### Calculated Young's modulus and mean nearest-neighbour distance across crystals of the CsCl type

For 9 crystals of the CsCl type, the Young's modulus and mean nearest-neighbour distance listed here were calculated with r2SCAN, using the unnamed code. The mean atomic mass in the table is not a result of the calculations but follows from the formula.

\begin{tabular}{lrrr}
\hline
crystal & Young's modulus (GPa) & mean nearest-neighbour distance (Å) & mean atomic mass (u) \\
\hline
FeCo & 293 & 2.46 & 57.4 \\
ScCo & 175 & 2.68 & 51.9 \\
ScRh & 155 & 2.78 & 73.9 \\
InMo & 129 & 2.85 & 105.4 \\
MoSb & 233 & 2.86 & 108.9 \\
LuAu & 113 & 3.03 & 186.0 \\
ScCd & 96 & 3.05 & 78.7 \\
CaAg & 44 & 3.18 & 74.0 \\
SrHg & 46 & 3.44 & 144.1 \\
\hline
\end{tabular}

Broadly, the mean nearest-neighbour distance and the Young's modulus move in opposite directions, with some exceptions. For MoSb, the mean nearest-neighbour distance of 2.86 Å exceeds the 2.78 Å of ScRh, yet its Young's modulus is higher, 233 GPa against 155 GPa, contrary to the trend.